### Computed data for crystals of space group P3m1: densities of states near the Fermi level

The table lists the calculated densities of states near the Fermi level of 12 crystals of space group P3m1, obtained with PBEsol in VASP 6.6.1. Unlike the other columns, the mean atomic mass follows directly from the formula.

<table>
<tr><th>crystal</th><th>mean atomic mass (u)</th><th>DOS within 0.2 eV of the Fermi level (states/eV per atom)</th></tr>
<tr><td>ZrHf2C2N</td><td>81.0</td><td>0.168</td></tr>
<tr><td>La2YTiO6</td><td>51.1</td><td>0.240</td></tr>
<tr><td>SiSnPb</td><td>118.0</td><td>0.286</td></tr>
<tr><td>MgZnCdTe3</td><td>97.5</td><td>0.347</td></tr>
<tr><td>W2CO</td><td>98.9</td><td>0.357</td></tr>
<tr><td>InNiSn</td><td>97.4</td><td>0.437</td></tr>
<tr><td>HfGeSnC</td><td>95.5</td><td>0.489</td></tr>
<tr><td>NiAuPdSn</td><td>120.2</td><td>0.505</td></tr>
<tr><td>Sn3C</td><td>92.0</td><td>0.516</td></tr>
<tr><td>ZrV2CN2</td><td>38.9</td><td>0.612</td></tr>
<tr><td>NiRu6Mo3</td><td>95.3</td><td>1.063</td></tr>
<tr><td>Ti2NiMo3</td><td>73.7</td><td>1.164</td></tr>
</table>

For these crystals, mean atomic mass and density of states near the Fermi level are not clearly related. For HfGeSnC and NiRu6Mo3, the mean atomic mass is almost the same (95.5 u, 95.3 u), while the density of states near the Fermi level differs clearly (0.489 states/eV per atom, 1.063 states/eV per atom). Among these crystals, Ti2NiMo3 has the highest density of states near the Fermi level, at 1.164 states/eV per atom, and ZrHf2C2N the lowest density of states near the Fermi level, at 0.168 states/eV per atom. Crystals that contain nickel (4 in the table) average 0.792 states/eV per atom in density of states near the Fermi level, the others 0.377 states/eV per atom. Whether every crystal listed can be synthesized is not established by these calculations. Some are known only on paper.